Worked example with crystals of three elements: basal-plane phonon-limited electron mobility at 300 K and elastic constant C12

In this example, VASP and r2SCAN were used to calculate the basal-plane phonon-limited electron mobility at 300 K and elastic constant C12 for 17 crystals of three elements, and the results are collected in the table below. For the mobility, the bands were fitted to HSE06 in VASP, and the electron–phonon couplings come from a GGA in Quantum ESPRESSO.

```
crystal	structure	basal-plane phonon-limited electron mobility at 300 K (cm²/(V s))	C12 (GPa)
Al3AsP2	I-4m2	508	32.9
Sc3InN4	P4/mmm	560	79.1
GaAgO2	R-3m	195	94.0
AlGa2P3	I-4m2	301	29.6
Al3As2P	I-4m2	485	30.5
Mg3BN3	P4/mmm	211	17.8
AlAgO2	R-3m	61	91.3
Al2GaAs3	I-4m2	400	26.8
AlInAs2	I-42d	3718	50.3
Al2GaP3	I-4m2	413	32.7
Al3As2N	I-4m2	1165	50.7
ZrSeO	P4/nmm	238	133.2
AlGa2P3	P3m1	324	52.9
AlGa2Sb3	I-4m2	13454	20.2
Pb2SeS	R-3m	617	29.9
CdGeN2	I-42d	881	122.4
MgHgO2	R-3m	169	51.1
```

Looking down the column, AlGa2Sb3 has the highest basal-plane phonon-limited electron mobility at 300 K in the table (13454 cm²/(V s)), while AlAgO2 has the lowest (61 cm²/(V s)). Next, look at elastic constant C12 against basal-plane phonon-limited electron mobility at 300 K. Here the values do not follow any clear pattern.